Overview of Young's modulus, Poisson's ratio, entropy at 298 K and heat capacity at 300 K in crystals of three elements

Below are the Young's modulus, Poisson's ratio, entropy at 298 K and heat capacity at 300 K of 6 crystals of three elements. Every value was computed with PET-OMAD-S using UPET.

```
crystal                Young's modulus (GPa)  Poisson's ratio  entropy at 298 K (J/(K·mol of atoms))  isobaric heat capacity at 300 K (J/(K·mol of atoms))
ZrTiC2 (P4/mmm)                          358           0.2331                                   15.8                                                 18.81
GaAlSb2 (P3m1)                            67           0.2707                                   36.7                                                 23.37
NiSbS (P2_13)                            148           0.2710                                   30.1                                                 23.45
NbFeSb (half-Heusler)                    185           0.2985                                   29.2                                                 23.37
Y2CdHg (P4/mmm)                           68           0.3196                                   47.8                                                 25.11
Ba3SrF8 (Pm-3m)                           63           0.3196                                   31.7                                                 24.04
```

The Young's modulus is highest for ZrTiC2 and lowest for Ba3SrF8, at 358 GPa and 63 GPa respectively. Crystals with a higher entropy at 298 K mostly show a lower Young's modulus, with some exceptions. Comparing Y2CdHg and Ba3SrF8 shows an exception. The entropy at 298 K is higher for Y2CdHg (47.8 J/(K·mol of atoms)) than for Ba3SrF8 (31.7 J/(K·mol of atoms)). The Young's modulus, however, is higher for Y2CdHg (68 GPa) than for Ba3SrF8 (63 GPa).